**The transverse speed of sound, longitudinal speed of sound and density of crystals that contain sulfur**

What follows is a table of 8 crystals that contain sulfur. For each, the transverse speed of sound, longitudinal speed of sound and density come from calculations with PET-OMAD-S, carried out in UPET.

```
crystal	structure	transverse speed of sound (km/s)	longitudinal speed of sound (km/s)	density (g/cm³)
CdHg3S4	Cm	1.42	3.34	6.95
MgZn2CdSeS3	Cm	2.34	4.74	4.15
Na8S3O	Pm-3m	2.95	5.23	1.98
K4Li4Se3S	I4mm	2.41	4.13	2.72
ZnHg3Te2SeS	Cm	1.41	3.02	7.43
Mg5ZnSeS5	P2	2.62	5.54	2.62
Zn3BeSeS3	P3m1	2.94	5.43	4.23
Pb2TeS	P4/mmm	1.69	3.12	7.95
```

The transverse speed of sound ranges from 1.41 km/s for ZnHg3Te2SeS up to 2.95 km/s for Na8S3O. Crystals with a higher transverse speed of sound tend to have a higher longitudinal speed of sound as well. One exception is Na8S3O. Its transverse speed of sound of 2.95 km/s is higher than the 2.62 km/s of Mg5ZnSeS5, but its longitudinal speed of sound, at 5.23 km/s, is lower than that of Mg5ZnSeS5, at 5.54 km/s.